We ran PBE calculations in VASP 6.6.1 for 13 vanadium-doped crystals. The table shows the resulting change in volume per atom and distance to the site's neighbours.

```
crystal	crystal structure	defect	change in volume (%)	mean distance to neighbours (Å)
Si2Ge3Sn	P3m1	V-doped, cell of 24 atoms	-2.77	2.452
ZrO2	P4_2/nmc	V-doped, cell of 24 atoms	-2.33	1.861
ZrHfTi2N4	Cmmm	V-doped, cell of 32 atoms	-1.70	2.151
TaSbO5	Pm	V-doped, cell of 28 atoms	-1.52	1.978
TaNb3N4	P-6m2	V-doped, cell of 32 atoms	-1.16	2.193
TiCrO4	Cmmm	V-doped, cell of 24 atoms	-1.00	1.906
Co3W	P6_3/mmc	V-doped, cell of 24 atoms	-0.83	2.528
IrRu3O8	Cmmm	V-doped, cell of 24 atoms	-0.66	1.927
ZrHfTiN3	P3m1	V-doped, cell of 24 atoms	-0.62	2.188
TiAl5CoMo	P4/mmm	V-doped, cell of 32 atoms	-0.19	2.770
RuSi	CsCl type	V-doped, cell of 32 atoms	0.41	2.571
Si2GeSn	Pmm2	V-doped, −2.4% biaxial strain in the (001) plane, cell of 32 atoms	0.95	2.543
GaPO4	I-4	V-doped, cell of 30 atoms	4.74	1.718
```

Of all crystals in the table, V-doped TiAl5CoMo has the largest distance to the site's neighbours (2.770 Å). V-doped GaPO4 has the smallest distance to the site's neighbours (1.718 Å). The change in volume per atom does not tell you much about the distance to the site's neighbours here. We see no clear trend. The mean distance to the site's neighbours is 1.878 Å for the 5 crystals that contain oxygen. It is 2.425 Å for the remaining crystals.